Below are the elastic constant C44 and Poisson's ratio for 12 crystals of space group R3, calculated with MACE-MPA-0 as implemented in MACE. Whether all of these crystals can actually be made is not something these calculations can answer, and some have so far existed only on paper.

```
crystal     C44 (GPa)  Poisson's ratio
LaTiRu2O6          37            0.407
MgTeO              16            0.406
Na2VBiO6           25            0.344
InFeBi2O6          35            0.325
ScFeBi2O6          36            0.324
BaSc2SnO6          46            0.299
LiSn2SbO6          44            0.296
Co3RhSi4          118            0.291
Pt4SbP7           101            0.275
NaTiSnBiO6         66            0.274
Ru8Si7Ge          100            0.245
Ru4Si3Ge           97            0.240
```

As a rough rule in this table, the Poisson's ratio is lower for crystals whose elastic constant C44 is higher, although not every pair follows it. This does not hold for Co3RhSi4 and Ru4Si3Ge: the elastic constant C44 of Co3RhSi4 is higher (118 GPa compared with 97 GPa), but its Poisson's ratio is higher, 0.291 against 0.240. Co3RhSi4 has the highest elastic constant C44 in the table at 118 GPa, while MgTeO has the lowest at 16 GPa.